The minimum direct gap and effective electron mass shown here for 11 crystals that contain lead come from mBJ calculations run in VASP. The crystal structures were relaxed with r2SCAN before these calculations. No calculation is needed for the mean atomic mass, since the formula fixes it.

| crystal | structure | minimum direct gap (eV) | electron mass (mₑ) | mean atomic mass (u) |
|---|---|---|---|---|
| BaSn2PbO6 | Amm2 | 3.4 | 0.30 | 67.79 |
| Sr3Zr2PbO9 | P4/mmm | 2.5 | 0.38 | 53.10 |
| Cd2PbTe2Se | Imm2 | 1.9 | 0.43 | 127.70 |
| BaHf2PbO6 | I4mm | 4.9 | 0.51 | 79.75 |
| BaZrHfPbO6 | I-4 | 4.6 | 0.54 | 71.02 |
| Cd2Pb2TeSeS2 | Amm2 | 1.7 | 0.54 | 113.74 |
| ZnPbSe2 | Pmn2_1 | 2.3 | 0.54 | 107.63 |
| Rb2SnPbF6 | P4/mmm | 3.1 | 0.55 | 61.08 |
| Ag2GePbTe4 | Ama2 | 1.0 | 1.29 | 125.75 |
| La2TiPbO6 | R-3 | 2.8 | 1.34 | 62.89 |
| ZrTiPb2O6 | R3m | 3.4 | 1.84 | 64.95 |

At 1.84 mₑ, the effective electron mass of ZrTiPb2O6 is the largest effective electron mass here. The smallest effective electron mass is that of BaSn2PbO6, at 0.30 mₑ. There is no clear connection between the minimum direct gap and the effective electron mass for these crystals.